We calculated Fermi velocity and mean nearest-neighbour distance for 10 crystals of two elements with AM05. Quantum ESPRESSO was used for all runs. The results are listed below.

| crystal | structure | mean Fermi velocity (×10⁵ m/s) | mean nearest-neighbour distance (Å) |
|---|---|---|---|
| ScSb | rock salt | 6.859 | 2.90 |
| AuSb2 | fluorite | 11.193 | 2.93 |
| GePb3 | P-4m2 | 6.548 | 2.83 |
| NiPt | R-3m | 3.332 | 2.60 |
| SbSe | rock salt | 11.476 | 2.95 |
| CdPt3 | Cu3Au type | 4.451 | 2.81 |
| PtRu | R-3m | 4.471 | 2.71 |
| MnPt3 | Cu3Au type | 4.041 | 2.73 |
| Ag3Pt | Cu3Au type | 8.183 | 2.83 |
| NbRu | CsCl type | 3.454 | 2.72 |

SbSe has the largest mean nearest-neighbour distance in the table, at 2.95 Å. NiPt has the smallest, at 2.60 Å. The mean nearest-neighbour distance and the Fermi velocity tend to increase together in this table. MnPt3 and PtRu go against this tendency. MnPt3 has the larger mean nearest-neighbour distance of the two (2.73 Å against 2.71 Å). Yet its Fermi velocity is lower: 4.041 ×10⁵ m/s against 4.471 ×10⁵ m/s.